The surface energy and mean nearest-neighbour distance of films that contain nickel from calculation

Below are the surface energy and mean nearest-neighbour distance of 8 films that contain nickel, all calculated with MACE-MPA-0 using MACE 0.3.16.

```
crystal	crystal structure	film	surface energy (J/m²)	mean nearest-neighbour distance (Å)
NiIrSi2(010)	Pmc2_1	17.9 Å	2.41	2.3210
Fe2CoNi(110)	P4/mmm	4.1 Å	1.94	2.3653
Co2Ni2Cu(10-11)	R-3m	4.2 Å	2.28	2.3726
CoNiCu(11-20)	P3m1	3.7 Å	2.10	2.3846
Fe3Ni2(001)	C2/m	5.5 Å	2.07	2.4091
NiIrRu2Ge2(001)	P-4m2	6.2 Å	1.46	2.5826
Ti2NiSn(100)	Ama2	6.8 Å	1.29	2.5998
NiPdBi2(11-20)	P-3m1	8.5 Å	0.67	2.6703
```

Crystals with a larger mean nearest-neighbour distance mostly have a lower surface energy. Against this trend, CoNiCu(11-20) has a surface energy of 2.10 J/m², which is higher than the 1.94 J/m² of Fe2CoNi(110), although its mean nearest-neighbour distance of 2.3846 Å is larger than the 2.3653 Å of Fe2CoNi(110). At the top of the surface energy range is NiIrSi2(010) with 2.41 J/m², and at the bottom is NiPdBi2(11-20) with 0.67 J/m².